Minimum direct gaps of crystals that contain antimony

For 9 crystals that contain antimony we calculated the minimum direct gaps with AM05, using Elk, and the results are collected in the table below. The geometries used here come from earlier relaxations with PBEsol. The mean atomic mass needs no calculation, as it follows from the formula alone.

| crystal | mean atomic mass (u) | minimum direct gap (eV) |
|---|---|---|
| InAlSb2 (P3m1) | 96.33 | 0.428 |
| InAlSb2 (R3m) | 96.33 | 0.427 |
| In4SbP3 (I-42m) | 84.25 | 0.240 |
| AlGa2Sb2As (P3m1) | 80.81 | 0.222 |
| AlSb (wurtzite) | 74.37 | 0.995 |
| Cs2AgSbCl6 (Fm-3m) | 70.81 | 2.284 |
| Al2SbAs (P-4m2) | 62.66 | 0.691 |
| Al3SbAsP (P3m1) | 51.43 | 0.694 |
| NaSbO2 (P4mm) | 44.19 | 1.367 |

As a rule, though not in every case, the crystals with a higher mean atomic mass are those with a smaller minimum direct gap. A counterexample is InAlSb2 (P3m1), whose mean atomic mass (96.33 u) is higher than that of AlGa2Sb2As (80.81 u) but whose minimum direct gap (0.428 eV) is larger than the value for AlGa2Sb2As (0.222 eV). A further case is AlSb compared with Al2SbAs: the mean atomic mass of AlSb is higher (74.37 u against 62.66 u), and still its minimum direct gap of 0.995 eV is larger than the 0.691 eV found for Al2SbAs. Across the table, the minimum direct gap ranges from 0.222 eV for AlGa2Sb2As to 2.284 eV for Cs2AgSbCl6. The mean minimum direct gap is 0.576 eV among the 6 crystals that contain aluminium and 1.297 eV among those that do not. Whether every one of these crystals can actually be made is not something these calculations show, and some are known only on paper.